### Crystals of three elements: degree of spin polarisation near the Fermi level, net spin moment per atom and density of states near the Fermi level

The table below lists the degree of spin polarisation near the Fermi level, net spin moment per atom and density of states near the Fermi level of 7 crystals of three elements, which we calculate with LDA in SIESTA. We relax the crystal structures with PBE before these calculations. The mean atomic mass needs no calculation, since the formula fixes it.

```
crystal   structure  mean atomic mass (u)  degree of spin polarisation (%)  net moment per atom (μB)  DOS within 0.2 eV of the Fermi level (states/eV per atom)
NiCuIr         P3m1                   105                               16                     0.201                                                        1.3
MnCo2Ni        Pmm2                    58                               21                     1.191                                                        1.6
Co2AgRh        P3m1                    82                               22                     0.955                                                        0.9
CrMoSe6       Fm-3m                    78                               22                     0.194                                                        1.0
MnNi2Au        Pmm2                    92                               47                     1.159                                                        1.0
MnNi2Pd        P4mm                    70                               60                     1.325                                                        1.3
Fe4Co3Pd       Cmmm                    63                               73                     2.105                                                        1.1
```

The table shows a tendency for degree of spin polarisation near the Fermi level and net spin moment per atom to rise together. The tendency does not hold for Co2AgRh and MnCo2Ni. With 22 % against 21 %, Co2AgRh has the higher degree of spin polarisation near the Fermi level, yet its net spin moment per atom (0.955 μB) is smaller than that of MnCo2Ni (1.191 μB).